### Band gap, ionisation energy and electron affinity for a set of films with (11-20) faces

Listed here are 14 films with (11-20) faces together with their band gap, ionisation energy and electron affinity. The calculations used HSE06 as implemented in the unnamed code. Geometries come from a prior relaxation with r2SCAN.

```json
[
  {"crystal": "Si2GeSn(11-20)", "crystal structure": "R3m", "film": "4.1 Å, H-capped", "band gap (eV)": 2.742, "ionisation energy (eV)": 5.389, "electron affinity (eV)": 2.65},
  {"crystal": "LaYO3(11-20)", "crystal structure": "P-3m1", "film": "3.8 Å", "band gap (eV)": 3.850, "ionisation energy (eV)": 5.093, "electron affinity (eV)": 1.24},
  {"crystal": "ScInN2(11-20)", "crystal structure": "R-3m", "film": "11.5 Å", "band gap (eV)": 1.291, "ionisation energy (eV)": 4.529, "electron affinity (eV)": 3.24},
  {"crystal": "KYS2(11-20)", "crystal structure": "R-3m", "film": "8.1 Å", "band gap (eV)": 3.501, "ionisation energy (eV)": 5.296, "electron affinity (eV)": 1.80},
  {"crystal": "CuSiAsS(11-20)", "crystal structure": "R3m", "film": "3.8 Å", "band gap (eV)": 1.994, "ionisation energy (eV)": 5.827, "electron affinity (eV)": 3.83},
  {"crystal": "LiNbO2(11-20)", "crystal structure": "P6_3/mmc", "film": "7.2 Å", "band gap (eV)": 1.007, "ionisation energy (eV)": 3.265, "electron affinity (eV)": 2.26},
  {"crystal": "NaCoO2(11-20)", "crystal structure": "R-3m", "film": "10.1 Å", "band gap (eV)": 2.528, "ionisation energy (eV)": 4.883, "electron affinity (eV)": 2.36},
  {"crystal": "Al3InBAs5(11-20)", "crystal structure": "R3m", "film": "7.9 Å", "band gap (eV)": 1.591, "ionisation energy (eV)": 5.536, "electron affinity (eV)": 3.95},
  {"crystal": "SnPbSe2(11-20)", "crystal structure": "R-3m", "film": "13.0 Å", "band gap (eV)": 1.149, "ionisation energy (eV)": 4.732, "electron affinity (eV)": 3.58},
  {"crystal": "MnNiF6(11-20)", "crystal structure": "R-3", "film": "12.4 Å", "band gap (eV)": 0.466, "ionisation energy (eV)": 9.108, "electron affinity (eV)": 8.64},
  {"crystal": "CaRu2O6(11-20)", "crystal structure": "P-31m", "film": "10.4 Å", "band gap (eV)": 0.523, "ionisation energy (eV)": 5.491, "electron affinity (eV)": 4.97},
  {"crystal": "GaInAs2(11-20)", "crystal structure": "R3m", "film": "10.4 Å", "band gap (eV)": 1.407, "ionisation energy (eV)": 5.267, "electron affinity (eV)": 3.86},
  {"crystal": "BaHfAs2(11-20)", "crystal structure": "R-3m", "film": "4.0 Å", "band gap (eV)": 1.625, "ionisation energy (eV)": 4.193, "electron affinity (eV)": 2.57},
  {"crystal": "Al3GaP2N2(11-20)", "crystal structure": "P3m1", "film": "7.0 Å", "band gap (eV)": 2.325, "ionisation energy (eV)": 5.793, "electron affinity (eV)": 3.47}
]
```

Crystals with a larger band gap mostly have a smaller electron affinity. CuSiAsS(11-20) and LiNbO2(11-20) go against this: CuSiAsS(11-20) has the larger band gap of the two (1.994 eV against 1.007 eV), yet its electron affinity is larger, 3.83 eV against 2.26 eV. Al3InBAs5(11-20) and SnPbSe2(11-20) are another exception. Al3InBAs5(11-20) has the larger band gap (1.591 eV against 1.149 eV), yet its electron affinity is larger, at 3.95 eV compared with 3.58 eV. The largest electron affinity in the table belongs to MnNiF6(11-20), at 8.64 eV, and the smallest to LaYO3(11-20), at 1.24 eV.